The mean nearest-neighbour distance and surface energy of films with (110) faces

For 14 films with (110) faces, the mean nearest-neighbour distance and surface energy were calculated with MACE-MPA-0+D3(BJ) using MACE 0.3.16, and the results are collected in the following table.

\begin{tabular}{lrrrr}
\hline
crystal & crystal structure & film & mean nearest-neighbour distance (Å) & surface energy (J/m²) \\
\hline
SrTe(110) & rock salt & 11.9 Å & 3.2656 & 0.800 \\
SrCaPCl(110) & P4/mmm & 15.2 Å & 2.8704 & 0.514 \\
InSb(110) & zinc blende & 13.7 Å & 2.8180 & 0.585 \\
Na2S(110) & antifluorite & 11.6 Å & 2.7682 & 0.643 \\
ZrPdSn(110) & half-Heusler & 11.2 Å & 2.7144 & 1.881 \\
InAs(110) & zinc blende & 8.7 Å & 2.6349 & 0.648 \\
ZnTe(110) & zinc blende & 17.5 Å & 2.6257 & 0.408 \\
CdSe(110) & zinc blende & 8.8 Å & 2.6222 & 0.436 \\
TaAs(110) & I4\_1md & 3.6 Å & 2.5558 & 2.075 \\
CsLi2Cl3(110) & Cmcm & 14.6 Å & 2.5071 & 0.232 \\
ZnS(110) & zinc blende & 3.9 Å & 2.2645 & 0.583 \\
TiO2(110) & P4\_2/mnm & 12.9 Å & 1.8747 & 0.698 \\
Sc2Si2O7(110) & C2/m & 10.3 Å & 1.7160 & 1.147 \\
SiO2(110) & C222\_1 & 13.2 Å & 1.5938 & 1.845 \\
\hline
\end{tabular}

The mean nearest-neighbour distance ranges from 1.5938 Å for SiO2(110) to 3.2656 Å for SrTe(110). The mean nearest-neighbour distance does not follow the surface energy in any evident way here. A similar surface energy does not guarantee a similar mean nearest-neighbour distance. For ZrPdSn(110) the two values are 1.881 J/m² and 2.7144 Å, and for SiO2(110) they are 1.845 J/m² and 1.5938 Å.